Computed Poisson's ratio, elastic constant C44 and band gap of selected crystals of space group R3m

For 9 crystals of space group R3m, the Poisson's ratio, elastic constant C44 and band gap were computed with PBEsol, using the unnamed code. The results are given in the table.

| crystal | Poisson's ratio | C44 (GPa) | band gap (eV) |
|---|---|---|---|
| HgCdTe2 | 0.3484 | 12.15 | 0.000 |
| ZrHf2N4 | 0.3212 | 81.43 | 0.660 |
| NbVBC | 0.2452 | 209.28 | 0.000 |
| In5Sb3P2 | 0.3020 | 20.43 | 0.000 |
| ZrTi2NbN4 | 0.2569 | 218.34 | 0.000 |
| ZnAlPSe | 0.2880 | 32.66 | 1.983 |
| ScIn3N4 | 0.3408 | 40.43 | 0.408 |
| Cd2SbCl | 0.4408 | 5.44 | 0.000 |
| CdSnSeS | 0.3331 | 28.39 | 0.000 |

The Poisson's ratio ranges from 0.2452 for NbVBC to 0.4408 for Cd2SbCl. The Poisson's ratio and the elastic constant C44 tend to move in opposite directions here: a higher Poisson's ratio usually comes with a lower elastic constant C44. ScIn3N4 and In5Sb3P2 go against this trend. ScIn3N4 has the higher Poisson's ratio of the two (0.3408 against 0.3020), yet its elastic constant C44 (40.43 GPa) is higher than that of In5Sb3P2 (20.43 GPa). The 3 crystals that contain cadmium have a mean Poisson's ratio of 0.3741, compared with 0.2923 for the others.